Using GPAW with PBE, we calculated the change in volume per atom and maximum gap near the Fermi level of 9 phosphorus-doped crystals that contain germanium. The table summarizes the values.

| crystal | crystal structure | defect | change in volume (%) | max. gap near the Fermi level (eV) |
|---|---|---|---|---|
| Si9Ge | R3m | P-doped, cell of 40 atoms | -0.59 | 0.26 |
| Si3Ge2 | C2/m | P-doped, cell of 30 atoms | -0.69 | 0.55 |
| Si5GeSnC5 | R3 | P-doped, cell of 24 atoms | 0.09 | 0.90 |
| SiGe | Imm2 | P-doped, −1.2% biaxial strain in the (110) plane, cell of 32 atoms | -0.09 | 0.46 |
| Si7Ge | P-43m | P-doped, cell of 64 atoms | -0.63 | 0.35 |
| Si5Ge | Cmc2_1 | P-doped, cell of 36 atoms | -0.38 | 0.28 |
| Si13Ge3 | Cm | P-doped, cell of 32 atoms | -0.71 | 0.20 |
| Ge2Se3S | C2 | P-doped, +2% biaxial strain in the (100) plane, cell of 36 atoms | -0.28 | 1.12 |
| BaSr2MgGe2O8 | P-3m1 | P-doped, cell of 28 atoms | 4.39 | 2.18 |

- The largest maximum gap near the Fermi level in the table belongs to P-doped BaSr2MgGe2O8 (2.18 eV), and the smallest belongs to P-doped Si13Ge3 (0.20 eV).
- In most cases, a larger change in volume per atom goes together with a larger maximum gap near the Fermi level.
- One exception: P-doped Si5Ge has a larger change in volume per atom than P-doped Si3Ge2 (-0.38 % against -0.69 %), while the maximum gap near the Fermi level of P-doped Si5Ge is smaller (0.28 eV against 0.55 eV).